**Mean nearest-neighbour distance, density of states near the Fermi level and work function for a set of single layers**

Listed below are the mean nearest-neighbour distance, density of states near the Fermi level and work function of 15 single layers, as calculated with PW91 in SIESTA.

| crystal | mean nearest-neighbour distance (Å) | DOS within 0.2 eV of the Fermi level (states/eV per atom) | work function (eV) |
|---|---|---|---|
| WMoTe4 | 2.784 | 0.17 | 4.50 |
| ReWS4 | 2.413 | 0.54 | 4.50 |
| TiSe2 | 2.583 | 0.24 | 5.39 |
| ZrTiTaS6 | 2.481 | 0.46 | 5.45 |
| ZrTiWS6 | 2.459 | 0.62 | 5.54 |
| VPtSe2S2 | 2.460 | 0.38 | 5.55 |
| VSnSe4 | 2.585 | 0.53 | 5.68 |
| ZrVSe2S2 | 2.502 | 0.52 | 5.71 |
| HfVSe2S2 | 2.498 | 0.47 | 5.71 |
| VSnSe2S2 | 2.503 | 0.52 | 5.74 |
| ZrTiMoS6 | 2.466 | 0.46 | 5.75 |
| TiMo2S6 | 2.411 | 0.26 | 5.80 |
| GePb3Se7S | 2.730 | 0.40 | 5.96 |
| NbWS4 | 2.443 | 0.46 | 6.04 |
| HfWS4 | 2.469 | 0.53 | 6.15 |

Between mean nearest-neighbour distance and density of states near the Fermi level there is no evident trend across the listed crystals. A mean density of states near the Fermi level of 0.30 states/eV per atom is found for the 3 crystals that contain molybdenum, and one of 0.47 states/eV per atom for all others.